### Computed minimum direct gap and effective electron mass for a set of crystals that contain sulfur

For 18 crystals that contain sulfur, we report the minimum direct gap and effective electron mass as obtained from calculations with LAK, run in VASP. Structural relaxation was done in a separate, earlier step with r2SCAN, and the values here were computed on the resulting structures. The mean atomic mass in the table is not a result of the calculations but follows directly from the chemical formula.

```
crystal	minimum direct gap (eV)	mean atomic mass (u)	electron mass (mₑ)
SnPb4Se2S3 (I4mm)	0.367	120.2	0.2
SnPb2Se2S (I4mm)	0.437	120.5	0.2
NbTlS3 (Pnma)	0.835	78.7	0.8
Cd5Te4S (R3m)	0.871	110.5	0.1
Sn4Se5S3 (Cm)	1.001	80.5	0.4
AlGaIn2S6 (P-6m2)	1.180	51.9	0.2
Zr3HfS8 (Amm2)	1.470	59.1	0.3
Cd5SeS4 (R3m)	1.489	76.9	0.2
Zn2Cd4Se5S (P3m1)	1.524	83.9	0.1
Ba3In2S3O3 (Imm2)	1.537	71.4	0.4
SnS (Pnma)	1.712	75.4	0.3
SrAgSBr (P4/nmm)	2.068	76.9	0.4
SrAgHS (P4/nmm)	2.135	57.1	0.3
Zn2SeS (P3m1)	2.514	60.4	0.2
Zn2CdS3 (Cmc2_1)	2.697	56.6	0.2
Mg3ZnS4 (C2/m)	2.829	33.3	0.4
Mg3Zn5S8 (Pm)	3.605	41.0	0.3
NaHSO4 (P2_1/c)	6.324	17.2	0.5
```

As a rule, though not without exceptions, the crystals whose mean atomic mass is higher are those whose minimum direct gap is smaller. Set against AlGaIn2S6, SrAgSBr breaks the pattern: with 76.9 u its mean atomic mass is higher than the 51.9 u of AlGaIn2S6, but with 2.068 eV its minimum direct gap is larger than the 1.180 eV of AlGaIn2S6. Of all entries, NaHSO4 has the largest minimum direct gap, at 6.324 eV, while SnPb4Se2S3 has the smallest minimum direct gap, at 0.367 eV. Averaged over the 4 crystals that contain tin, the minimum direct gap is 0.879 eV. For the remaining crystals the mean is 2.220 eV.